### Computed band gap on the k-point mesh and net spin moment per atom for a set of crystals of four elements

The following values of band gap on the k-point mesh and net spin moment per atom for 15 crystals of four elements are calculated, not measured. The calculations used PBE+U as implemented in VASP 6.6.1. Gaps under 0.1 eV are given as zero.

```json
[
  {"crystal": "KZr2FeF11", "structure": "C2/m", "gap on the k-point mesh (eV)": 4.01, "net moment per atom (μB)": 0.267},
  {"crystal": "MnNi2B2O6", "structure": "Pnnm", "gap on the k-point mesh (eV)": 3.02, "net moment per atom (μB)": 0.000},
  {"crystal": "HfMn3B2O8", "structure": "Pmc2_1", "gap on the k-point mesh (eV)": 2.76, "net moment per atom (μB)": 0.357},
  {"crystal": "Ba3Fe2WO9", "structure": "P6_3mc", "gap on the k-point mesh (eV)": 2.61, "net moment per atom (μB)": 0.000},
  {"crystal": "Ba2Ga3CoO8", "structure": "P2_1", "gap on the k-point mesh (eV)": 1.71, "net moment per atom (μB)": 0.000},
  {"crystal": "CrAgPdF6", "structure": "P-31c", "gap on the k-point mesh (eV)": 0.47, "net moment per atom (μB)": 0.111},
  {"crystal": "Li4Ti5Ni3O16", "structure": "Cm", "gap on the k-point mesh (eV)": 0.35, "net moment per atom (μB)": 0.143},
  {"crystal": "EuGd4Si2Ge", "structure": "I4/mcm", "gap on the k-point mesh (eV)": 0.00, "net moment per atom (μB)": 4.734},
  {"crystal": "SrMnCuF6", "structure": "P-31c", "gap on the k-point mesh (eV)": 0.00, "net moment per atom (μB)": 0.444},
  {"crystal": "LiCoCuF6", "structure": "Cmm2", "gap on the k-point mesh (eV)": 0.00, "net moment per atom (μB)": 0.111},
  {"crystal": "BaV4Ag3O12", "structure": "Im-3", "gap on the k-point mesh (eV)": 0.00, "net moment per atom (μB)": 0.050},
  {"crystal": "Sr5Ni2BiO10", "structure": "I4/mmm", "gap on the k-point mesh (eV)": 0.00, "net moment per atom (μB)": 0.069},
  {"crystal": "Eu2Al6AgSi4", "structure": "R-3m", "gap on the k-point mesh (eV)": 0.00, "net moment per atom (μB)": 0.000},
  {"crystal": "Eu2ZnSiP", "structure": "Cmc2_1", "gap on the k-point mesh (eV)": 0.00, "net moment per atom (μB)": 2.801},
  {"crystal": "Gd2Ga6Au2Si3", "structure": "I4mm", "gap on the k-point mesh (eV)": 0.00, "net moment per atom (μB)": 0.000}
]
```

The net spin moment per atom and the band gap on the k-point mesh do not appear to be related in any consistent way here. Splitting the table, the 3 crystals that contain europium give a mean net spin moment per atom of 2.512 μB, while the others give 0.129 μB. These calculations say nothing about whether every crystal listed can be made, and some of them exist only on paper.